Density, minimum direct gap and lattice parameter a of crystals of space group I-4 that contain nitrogen

PBE calculations with GPAW were performed for 9 crystals of space group I-4 that contain nitrogen, and the resulting density, minimum direct gap and lattice parameter a are given in the table. The values of the mean atomic mass are derived from the composition alone and are not results of the calculations.

```
crystal    density (g/cm³)  minimum direct gap (eV)  a (Å)  mean atomic mass (u)
Mg2SiGeN4              3.7                      3.4   4.68                 25.67
Si4GePbN8              5.3                      1.9   6.75                 36.02
TiSi4GeN8              3.8                      2.6   6.67                 24.64
Hf5SiN8                9.3                      1.8   7.45                 73.76
HfGe5N8                6.2                      1.2   7.04                 46.69
ZrSi4GeN8              4.2                      2.3   6.80                 27.73
Ge5SnN8                5.7                      1.1   6.99                 42.42
HfSi4GeN8              5.1                      2.3   6.79                 33.97
SiC5N8                 3.1                      1.2   6.22                 14.30
```

With 7.45 Å, the lattice parameter a of Hf5SiN8 is the largest in the set. The smallest lattice parameter a, 4.68 Å, is calculated for Mg2SiGeN4. Crystals with a larger lattice parameter a tend to show a higher density as well. One counterexample is found in ZrSi4GeN8, whose lattice parameter a is larger than that of Si4GePbN8 (6.80 Å against 6.75 Å) while its density is lower (4.2 g/cm³ against 5.3 g/cm³). The 3 crystals that contain hafnium show a mean lattice parameter a of 7.09 Å, compared with 6.35 Å for the remaining ones.